## Density and volume per atom for a set of crystals that contain oxygen

For 8 crystals that contain oxygen we tabulate the density and volume per atom. These are computed results, obtained with BLYP using GPAW. The mean atomic mass is simply read off from the formula of each crystal, not obtained from the calculations.

```
crystal  structure  density (g/cm³)  mean atomic mass (u)  volume per atom (Å³)
NiO      rock salt              6.5                    37                  9.48
CuO      CsCl type              6.9                    40                  9.61
TiO        WC type              5.2                    32                 10.13
RhO2      fluorite              7.2                    45                 10.31
AlO      CsCl type              3.2                    21                 10.99
CuO         P4/mmm              5.3                    40                 12.35
ZnO       wurtzite              5.4                    41                 12.54
CdO      rock salt              7.6                    64                 14.12
```

The mean atomic mass and the density tend to rise together: a higher mean atomic mass mostly goes with a higher density. The trend does not hold for CuO (P4/mmm) and NiO. Although the mean atomic mass of CuO (P4/mmm) is higher (40 u against 37 u), its density of 5.3 g/cm³ is lower than the 6.5 g/cm³ of NiO. The larger volume per atom of CuO (P4/mmm) accounts for its lower density compared with NiO, despite its heavier atoms. Density equals mean atomic mass over volume per atom, and the volumes are 12.35 Å³ and 9.48 Å³ respectively.